### Table of distance to the site's neighbours, maximum gap near the Fermi level and change in volume per atom for point defects in crystals that contain magnesium

The table below lists the distance to the site's neighbours, maximum gap near the Fermi level and change in volume per atom of 11 point defects in crystals that contain magnesium, calculated with PBE in VASP 6.6.1.

\begin{tabular}{lrrrrr}
\hline
crystal & crystal structure & defect & mean distance to neighbours (Å) & max. gap near the Fermi level (eV) & change in volume (\%) \\
\hline
Mg2ZnO3 & C2/c & Li-doped, cell of 36 atoms & 2.1873 & 2.858 & -0.942 \\
MgCdTeS & Cm & 11.1\% Al, −0.5\% biaxial strain in the (11-20) plane & 2.5429 & 0.850 & -0.294 \\
MgSn2PbO6 & R3 & N-doped, cell of 30 atoms & 2.1507 & 1.149 & -0.168 \\
Mg3ZnO4 & Pm-3m & 6.25\% N & 2.1098 & 1.757 & 0.156 \\
Mg2PCl & R3m & S-doped, +1.2\% biaxial strain in the (0001) plane, cell of 28 atoms & 2.5024 & 0.594 & 0.555 \\
MgZnF4 & Cmmm & Al-doped, cell of 24 atoms & 1.8649 & 4.460 & 0.818 \\
Mg2GeSnN4 & Pc & 6.25\% C & 2.1526 & 0.846 & 1.000 \\
Mg2B2O5 & P-1 & 10\% N & 1.4163 & 3.184 & 1.552 \\
MgZnSeS & Pmm2 & I-doped, cell of 32 atoms & 2.9049 & 1.824 & 3.129 \\
Sr2MgB2O6 & C2/m & 16.7\% Ge & 1.7752 & 1.989 & 4.410 \\
Mg2CdO3 & Immm & 16.7\% F & 2.3887 & 0.868 & 8.278 \\
\hline
\end{tabular}

Of all the crystals listed, Mg2CdO3 with 16.7% F comes out with the largest change in volume per atom (8.278 %), while Li-doped Mg2ZnO3 has the smallest (-0.942 %). The change in volume per atom does not follow the distance to the site's neighbours in any clear way here.